The table holds calculated densities of states near the Fermi level. It covers 9 crystals that contain silicon. The method is MS2, and the program is VASP 6.6.1. The structures used here come from an earlier relaxation with PBEsol. The mean atomic mass follows directly from the formula of each crystal.

| crystal | structure | DOS within 0.2 eV of the Fermi level (states/eV per atom) | mean atomic mass (u) |
|---|---|---|---|
| Ni2SiGe | P2_1/m | 0.3 | 54.53 |
| HfTiSi4 | Amm2 | 0.2 | 56.45 |
| ZrNb2RuSi4 | Pm | 0.6 | 61.31 |
| CoPtRu2Si4 | Pm | 0.2 | 71.06 |
| Ru2SiGe | Pmn2_1 | 0.7 | 75.71 |
| Ta2NiPtSi4 | Pm | 0.5 | 91.00 |
| Ta4Si3Ge | Pmmm | 0.4 | 110.09 |
| PtIrSiGe | P2_1/m | 0.1 | 122.00 |
| Pt2SiGe | P2_1/m | 0.2 | 122.72 |

Sorting by density of states near the Fermi level gives no clear order in mean atomic mass. The mean density of states near the Fermi level is 0.5 states/eV per atom for the 3 crystals that contain ruthenium. For the remaining crystals it is 0.3 states/eV per atom.